We collect here the formation energy, effective electron mass and band gap of 8 crystals of four elements. PBEsol calculations in Quantum ESPRESSO provide every value. Measured band gaps are usually larger than those that PBEsol gives.

| crystal | formation energy (eV/atom) | electron mass (mₑ) | band gap (eV) |
|---|---|---|---|
| Mg2Cd2HgTe5 (R3m) | -0.496 | 0.056 | 0.460 |
| YGaInN3 (Cm) | -0.707 | 0.330 | 1.706 |
| Sr2BN2Cl (R-3m) | -1.554 | 0.411 | 2.424 |
| Sr2LiAuO4 (P4/mmm) | -1.974 | 1.055 | 1.334 |
| Li6NbAsO8 (P2) | -2.174 | 1.391 | 3.157 |
| Sr2HfSnO6 (Fm-3m) | -2.861 | 0.346 | 4.013 |
| KLaHf2O6 (P4/mmm) | -3.355 | 0.568 | 3.477 |
| CaLa2HfO6 (P2_1/c) | -3.501 | 1.931 | 4.529 |

The table shows a tendency for the band gap to decrease as the formation energy increases. YGaInN3 and Sr2LiAuO4 run against this trend: YGaInN3 has the higher formation energy (-0.707 eV/atom against -1.974 eV/atom), yet its band gap is larger, 1.706 eV against 1.334 eV. CaLa2HfO6 has the largest band gap in the table, 4.529 eV, and Mg2Cd2HgTe5 the smallest, 0.460 eV.